Films that contain aluminium: density of states near the Fermi level, mean nearest-neighbour distance, surface energy and work function

Below are calculated density of states near the Fermi level, mean nearest-neighbour distance, surface energy and work function for 6 films that contain aluminium. Method: PBEsol, program: unnamed code.

| crystal | crystal structure | film | DOS within 0.2 eV of the Fermi level (states/eV per atom) | mean nearest-neighbour distance (Å) | surface energy (J/m²) | work function (eV) |
|---|---|---|---|---|---|---|
| Al3Pt2(10-10) | P-3m1 | 14.6 Å | 0.23 | 2.487 | 2.11 | 4.694 |
| Al3Fe2(001) | I4/mmm | 21.4 Å | 0.86 | 2.419 | 1.26 | 3.267 |
| Ta6Al7(10-11) | R-3m | 13.1 Å | 0.64 | 2.629 | 2.20 | 4.053 |
| Al3NiRu(100) | I4mm | 6.1 Å | 0.51 | 2.437 | 2.48 | 4.049 |
| Zr3AlIn2(110) | P4/mmm | 8.7 Å | 1.00 | 2.985 | 1.49 | 3.896 |
| TiAlRu2(110) | P4/mmm | 8.5 Å | 0.69 | 2.560 | 2.66 | 4.676 |

The largest work function belongs to Al3Pt2(10-10) (4.694 eV), the smallest to Al3Fe2(001) (3.267 eV). On the whole, density of states near the Fermi level goes down as work function goes up: where the work function is larger, the density of states near the Fermi level tends to be lower. TiAlRu2(110) and Al3NiRu(100) go against this. TiAlRu2(110) has the larger work function of the two (4.676 eV against 4.049 eV), yet its density of states near the Fermi level is higher: 0.69 states/eV per atom against 0.51 states/eV per atom. Al3Pt2(10-10) and TiAlRu2(110) have nearly the same work function (4.694 eV and 4.676 eV) but clearly different values of density of states near the Fermi level: 0.23 states/eV per atom and 0.69 states/eV per atom.